This table gives gap between filled and empty levels and substitution energy for 7 antimony-doped crystals that contain arsenic. They were computed in VASP at the PBE level.

```
crystal      crystal structure                      defect  gap between filled and empty levels (eV)  substitution energy (eV)
Al4In3As2P5                 Cm  Sb-doped, cell of 28 atoms                                     0.809                      0.80
AlGa2As3                  C222  Sb-doped, cell of 24 atoms                                     0.453                      0.72
Ga4InAs5                   R3m  Sb-doped, cell of 30 atoms                                     0.000                      0.69
Al3Ga2InAs6                 Cm  Sb-doped, cell of 24 atoms                                     0.477                      0.62
GaAs               zinc blende  Sb-doped, cell of 32 atoms                                     0.079                      0.55
GaInAsP                     Pm  Sb-doped, cell of 24 atoms                                     0.000                      0.47
In2AsP                   P-4m2  Sb-doped, cell of 32 atoms                                     0.000                      0.46
```

The gap between filled and empty levels and the substitution energy tend to rise together: a larger gap between filled and empty levels usually goes with a higher substitution energy. Sb-doped GaAs departs from this pattern relative to Sb-doped Ga4InAs5. Its gap between filled and empty levels is larger, 0.079 eV against 0.000 eV, while its substitution energy is lower, 0.55 eV against 0.69 eV. The 3 crystals that contain aluminium have a mean substitution energy of 0.71 eV, the others one of 0.54 eV.

The defects are in the neutral charge state, and their energies are given for exchange of atoms with the pure elements.